The table lists minimum direct gaps for 16 crystals of space group P3m1, calculated with r2SCAN in the unnamed plane-wave code. Mean atomic masses follow from the formulas, not from the calculations.

| crystal | minimum direct gap (eV) | mean atomic mass (u) |
|---|---|---|
| NaSbTe2 | 0.55 | 100 |
| Zn5CdTe6 | 1.48 | 100 |
| AlIn3Sb4 | 0.41 | 107 |
| BeCd2Se3 | 1.40 | 78 |
| Ga8As7P | 1.01 | 70 |
| Zn2CdSe2S | 1.68 | 72 |
| MgZnSeS | 2.33 | 50 |
| Zn2BeTeSe2 | 1.88 | 71 |
| BeCd5Te4Se2 | 0.72 | 103 |
| AlIn3P4 | 1.53 | 62 |
| GaAgSe2 | 0.67 | 84 |
| ZrCdN2 | 1.66 | 58 |
| Mg3TeSe2 | 2.27 | 60 |
| Zn3CdS4 | 2.09 | 55 |
| Zn2HgTe2Se | 0.47 | 111 |
| AlIn3As4 | 0.55 | 84 |

As the mean atomic mass rises, the minimum direct gap mostly falls. Compared with AlIn3As4, BeCd5Te4Se2 has the higher mean atomic mass (103 u against 84 u), yet its minimum direct gap of 0.72 eV is larger than the 0.55 eV of AlIn3As4.

The minimum direct gap is largest for MgZnSeS (2.33 eV) and smallest for AlIn3Sb4 (0.41 eV). The series AlIn3P4 1.53 eV, AlIn3As4 0.55 eV, AlIn3Sb4 0.41 eV changes one element down a group, and the minimum direct gap drops with each step. For the 3 crystals that contain sulfur, the minimum direct gap averages 2.03 eV. The remaining crystals average 1.12 eV.